Films that contain silicon compared by work function and surface energy

The table lists the work function and surface energy of 19 films that contain silicon, calculated with PBEsol in Quantum ESPRESSO.

```
crystal,crystal structure,film,work function (eV),surface energy (J/m²)
TiNiSiGe(100),Pmn2_1,5.7 Å,4.5,1.46
MnCoSi(001),Pnma,10.2 Å,4.3,2.68
CaSi2(11-20),R-3m,3.8 Å,3.6,0.95
MgSiN2(10-10),R-3m,5.7 Å,5.1,3.70
ZrCuSi2(100),P4/nmm,3.7 Å,4.7,1.92
NiRuSi2(001),P2_1,9.1 Å,4.5,2.14
CaMgSi(11-20),P-6m2,9.1 Å,3.8,0.95
HfTaSi(010),Ima2,12.6 Å,3.5,3.20
ZnSiCS(11-20),R3m,4.9 Å,4.6,1.27
ScHfSi(10-10),P6_3/mmc,12.1 Å,3.4,1.75
ZrSi2(110),Cmcm,14.3 Å,3.2,2.04
Ti3Co2NiSi3(110),Amm2,5.2 Å,4.2,2.86
Ni2SiGe(010),P2_1/m,8.4 Å,4.7,1.91
LaMnSi(100),P4/nmm,8.0 Å,2.9,1.32
FeSiGe(010),Ima2,5.7 Å,4.7,1.75
HfSi(100),Pnma,3.4 Å,3.3,2.64
BeCo2Si(110),Heusler,5.6 Å,5.1,2.68
NiPdSi2(010),P2_1/m,5.1 Å,4.6,1.76
TiMo2Si6(001),C222,19.4 Å,4.4,2.34
```

The surface energy does not follow the work function in any evident way in these data. The 3 crystals that contain hafnium have a mean work function of 3.4 eV. The others average 4.3 eV.